The 10 crystals of space group C2 below are listed with their band gaps, computed by LAK in VASP. The atomic positions and cell shapes come from an earlier relaxation with PBEsol. Unlike the other columns, the mean atomic mass requires no calculation beyond the formula.

```
crystal       band gap (eV)  mean atomic mass (u)
BaLaBiI8               1.59                   136
MgZnHg2Se4             1.03                   101
Al2Ga2Bi2SbP           0.59                    96
AlIn4Sb2As3            0.79                    95
AlIn4As3P2             1.45                    77
BaLaBiCl8              3.92                    70
LaYTa2O8               4.68                    60
HfSiO4                 4.87                    45
Li2TaNbO6              4.34                    38
Li4YNbO6               4.15                    25
```

Crystals with a higher mean atomic mass tend to have a smaller band gap. The trend does not hold for BaLaBiI8 relative to AlIn4Sb2As3: mean atomic mass 136 u against 95 u, band gap 1.59 eV against 0.79 eV. The crystal with the higher mean atomic mass thus has the larger band gap. HfSiO4 has the largest band gap in the table, 4.87 eV. The smallest is that of Al2Ga2Bi2SbP, 0.59 eV.